# Table of band gap and effective electron mass for crystals of four elements

For 12 crystals of four elements, we report the band gap and effective electron mass as obtained from calculations with WC, run in GPAW. The crystal structures used here had already been relaxed with PBEsol before these calculations were run. The mean atomic mass is included for reference and comes from the formula, not from the calculations.

| crystal | band gap (eV) | electron mass (mₑ) | mean atomic mass (u) |
|---|---|---|---|
| Ba2InSbTe5 (Cmc2_1) | 0.5 | 0.15 | 127.7 |
| Fe2SbAsS2 (P-1) | 0.6 | 1.30 | 62.1 |
| GaFeSb2O6 (R3) | 0.7 | 6.29 | 46.5 |
| Ba2InSbS5 (Cmc2_1) | 1.0 | 0.27 | 74.6 |
| ScInCu2O4 (C2/m) | 1.2 | 0.51 | 43.9 |
| NaZnHBr2 (Pmmm) | 1.5 | 0.69 | 49.8 |
| Li2TiWO6 (P4/m) | 1.6 | 0.48 | 34.2 |
| BaSrCu4O4 (I-4m2) | 1.6 | 0.36 | 54.3 |
| Sc2TaNbO8 (Immm) | 2.2 | 0.90 | 41.0 |
| AlGa2InO6 (R3) | 2.6 | 0.24 | 37.7 |
| Li2Ga2SO3 (Pc) | 3.0 | 0.36 | 29.2 |
| K6ZnCdH10 (I-42m) | 3.5 | 0.60 | 23.5 |

There is no evident connection between the effective electron mass and the mean atomic mass of the crystals listed here. Taken together, the 3 crystals in the table that contain gallium reach a mean effective electron mass of 2.30 mₑ, while the others average 0.58 mₑ.